For each of 9 films with (11-20) faces, the table gives ionisation energy, electron affinity and band gap. These are WC results obtained with GPAW. The crystal structures were relaxed beforehand with PBEsol.

| crystal | crystal structure | film | ionisation energy (eV) | electron affinity (eV) | band gap (eV) |
|---|---|---|---|---|---|
| KBrO3(11-20) | R3m | 11.8 Å | 6.52 | 2.52 | 3.998 |
| AlBN2(11-20) | P3m1 | 7.1 Å | 5.00 | 2.49 | 2.507 |
| AlGaO3(11-20) | R3c | 7.3 Å | 7.10 | 4.82 | 2.274 |
| LiCuBrCl(11-20) | P3m1 | 7.8 Å | 4.70 | 2.48 | 2.215 |
| In2AsN(11-20) | R3m | 3.9 Å | 5.13 | 3.64 | 1.482 |
| Li3AgPCl(11-20) | R3m | 3.5 Å | 3.34 | 2.04 | 1.301 |
| AlGaPN(11-20) | P3m1 | 8.6 Å | 4.97 | 3.88 | 1.090 |
| AlGaInP3(11-20) | P3m1 | 5.9 Å | 5.44 | 4.91 | 0.527 |
| Al2GaP3(11-20) | P3m1 | 5.8 Å | 5.59 | 5.20 | 0.391 |

Ionisation energy ranges from 3.34 eV for Li3AgPCl(11-20) to 7.10 eV for AlGaO3(11-20). As a tendency, electron affinity is larger in crystals whose ionisation energy is higher. One exception: KBrO3(11-20), with ionisation energy 6.52 eV, has an electron affinity of 2.52 eV, while AlGaPN(11-20), with ionisation energy 4.97 eV, has 3.88 eV. So KBrO3(11-20) has the higher ionisation energy but its electron affinity is smaller. A further exception is AlGaO3(11-20). Its ionisation energy of 7.10 eV is higher than that of Al2GaP3(11-20) (5.59 eV), but its electron affinity of 4.82 eV is smaller than the 5.20 eV of Al2GaP3(11-20).